The following table covers 10 films that contain indium. The electron affinity and band gap given there were calculated in CP2K 2026.2 with PBE. The crystal structures had been relaxed beforehand with PBEsol.

```
crystal,crystal structure,film,electron affinity (eV),band gap (eV)
Al2In2S5O(100),C2,18.1 Å,4.86,0.9
Al2In3SbP4(010),Cm,6.2 Å,4.77,0.5
ScGa2InO6(10-10),P-3m1,11.5 Å,4.53,1.9
GaInAs2(11-20),R3m,6.2 Å,4.49,0.3
In3AsPN(11-20),P3m1,8.0 Å,4.48,0.7
InBP2(11-20),R3m,3.6 Å,4.24,1.2
In3AsP2(11-20),P3m1,8.4 Å,3.99,1.2
In3Sb2As(11-20),P3m1,4.5 Å,3.70,1.2
Sc5InN6(100),C2/m,9.5 Å,2.93,0.6
YSc2InN4(100),I-4m2,6.9 Å,2.83,0.9
```

The electron affinity is largest for Al2In2S5O(100) and smallest for YSc2InN4(100), at 4.86 eV and 2.83 eV. Across these crystals, the band gap and the electron affinity vary without any clear relation to each other. Of the crystals in the table, 3 contain nitrogen. Their mean electron affinity is 3.41 eV, while that of the others is 4.37 eV.